For 12 zinc-doped crystals that contain gallium we calculated density of states near the Fermi level, distance to the site's neighbours and substitution energy with PBEsol, using GPAW 26.7.0, and collected the results in the table.

\begin{tabular}{lrrrrr}
\hline
crystal & crystal structure & defect & DOS within 0.4 eV of the Fermi level (states/eV per atom) & mean distance to neighbours (Å) & substitution energy (eV) \\
\hline
AlGaBiAs & R3m & Zn-doped, cell of 28 atoms & 0.114 & 2.577 & 0.138 \\
Ga3Sb2As & P3m1 & Zn-doped, cell of 24 atoms & 0.139 & 2.525 & 0.299 \\
TaNbGa6 & P4/mmm & Zn-doped, cell of 32 atoms & 0.190 & 2.795 & -0.061 \\
LiGa2Pt & Heusler & Zn-doped, cell of 32 atoms & 0.232 & 2.639 & 0.145 \\
Li2AlGa2Ge & Cm & Zn-doped, cell of 24 atoms & 0.296 & 2.615 & 0.340 \\
MnGa4 & Im-3m & Zn-doped, cell of 30 atoms & 0.347 & 2.443 & 0.138 \\
GaIn2Te2Se & P3m1 & Zn-doped, cell of 24 atoms & 0.378 & 2.808 & 0.051 \\
Ga2Pt & antifluorite & Zn-doped, cell of 24 atoms & 0.418 & 2.593 & 0.362 \\
GaMo3 & Pm-3n & Zn-doped, cell of 32 atoms & 0.434 & 2.740 & 0.741 \\
Be4GaRe & F-43m & Zn-doped, cell of 24 atoms & 0.473 & 2.595 & 0.297 \\
MnGaCo2 & Heusler & Zn-doped, cell of 32 atoms & 0.781 & 2.475 & 0.402 \\
Zr2Ga & I4/mcm & Zn-doped, cell of 24 atoms & 1.033 & 2.818 & 1.068 \\
\hline
\end{tabular}

In most pairs, the crystal with the higher density of states near the Fermi level also has the higher substitution energy. An exception appears with Zn-doped GaIn2Te2Se (density of states near the Fermi level 0.378 states/eV per atom, substitution energy 0.051 eV) and Zn-doped Ga3Sb2As (density of states near the Fermi level 0.139 states/eV per atom, substitution energy 0.299 eV): the crystal with the higher density of states near the Fermi level, Zn-doped GaIn2Te2Se, has the lower substitution energy. Zn-doped Zr2Ga tops the table in substitution energy with 1.068 eV, while Zn-doped TaNbGa6 comes last with -0.061 eV. We treat the defects as neutral, with energies for atoms exchanged with the pure elements.